# Calculated maximum atomic spin moment and density of states near the Fermi level for point defects in crystals that contain iron

We use VASP 6.6.1 with optB86b-vdW to calculate the maximum atomic spin moment and density of states near the Fermi level of 7 point defects in crystals that contain iron. The table shows the results. Before these calculations, we relax the crystal structures with PBEsol.

\begin{tabular}{lrrrr}
\hline
crystal & crystal structure & defect & max. spin moment of an atom (μB) & DOS within 0.4 eV of the Fermi level (states/eV per atom) \\
\hline
Fe & hcp & Cu-doped, cell of 36 atoms & 0.269 & 1.338 \\
Fe3Pt & Cu3Au type & 12.5\% Pb & 2.558 & 1.209 \\
FeNiPt2 & P4/mmm & 25\% Co & 3.053 & 1.079 \\
FeNi & C2 & 16.7\% Co & 2.580 & 1.049 \\
Fe11Si5 & Pm-3m & Ge-doped, cell of 32 atoms & 2.540 & 0.788 \\
NaFe4Sb12 & Im-3 & 25\% Ni & 0.358 & 0.615 \\
TiFeH2 & Cmmm & 25\% Al & 1.136 & 0.562 \\
\hline
\end{tabular}

We find no clear connection between the density of states near the Fermi level and the maximum atomic spin moment of these crystals. The density of states near the Fermi level ranges from 0.562 states/eV per atom for TiFeH2 with 25% Al up to 1.338 states/eV per atom for Cu-doped Fe.